**Computed transverse speed of sound, shear modulus and band gap of selected crystals that contain lead**

This table gives calculated values of the transverse speed of sound, shear modulus and band gap for 7 crystals that contain lead. All calculations were carried out with r2SCAN+rVV10 in the unnamed code.

\begin{tabular}{lrrr}
\hline
crystal & transverse speed of sound (km/s) & shear modulus (GPa) & band gap (eV) \\
\hline
SnPb3Te4 (Pm-3m) & 1.9 & 28 & 0.207 \\
PbTe (rock salt) & 1.8 & 27 & 1.015 \\
TaAlPb2O6 (Fm-3m) & 3.2 & 104 & 3.165 \\
WPbSe4 (I4\_1/a) & 1.1 & 8 & 0.601 \\
RbPb2AsBr2 (P-6m2) & 1.5 & 14 & 0.425 \\
Pb3TeSeS (P3m1) & 1.9 & 30 & 0.720 \\
Ca2PbO4 (Pbam) & 3.1 & 60 & 1.944 \\
\hline
\end{tabular}

As the band gap becomes larger, the shear modulus mostly becomes higher too, with some exceptions. WPbSe4 and SnPb3Te4 go against this tendency. The band gap is larger for WPbSe4 (0.601 eV) than for SnPb3Te4 (0.207 eV), whereas the shear modulus of WPbSe4, 8 GPa, is lower than that of SnPb3Te4, 28 GPa. The mean band gap is 0.647 eV among the 3 crystals that contain tellurium and 1.534 eV among the remainder. Of the crystals in the table, TaAlPb2O6 has the largest band gap (3.165 eV) and SnPb3Te4 the smallest band gap (0.207 eV).